I run LDA calculations in Quantum ESPRESSO for 12 crystals of four elements, and the table shows the resulting net spin moment per atom and density of states near the Fermi level. These values use structures that I first relax with r2SCAN.

```
crystal	structure	net moment per atom (μB)	DOS within 0.2 eV of the Fermi level (states/eV per atom)
Ba2NbFeO6	P4/mmm	0.40	0.26
Sr2NbFeO6	P4/mmm	0.36	0.28
Sr2NbRuO6	P4/mmm	0.10	0.33
Sr2HfFeO6	Fm-3m	0.20	0.37
Ba2TaRuO6	P4/mmm	0.04	0.44
CoWPb2O6	Fm-3m	0.30	0.44
Ba2HfRuO6	P4/mmm	0.05	0.46
Sr2MgReO6	I4/m	0.00	0.52
Al3CoNiPt	Amm2	0.02	0.65
La2CrNiO6	Fm-3m	0.40	0.65
ZrCr2CN2	I4mm	0.67	0.66
Sr2NiReO6	I4/m	0.17	0.68
```

The density of states near the Fermi level tells you little about the net spin moment per atom here. The two show no clear link in this table. Averaged over the crystals that contain niobium, 3 in all, the density of states near the Fermi level is 0.29 states/eV per atom. For the rest it is 0.54 states/eV per atom.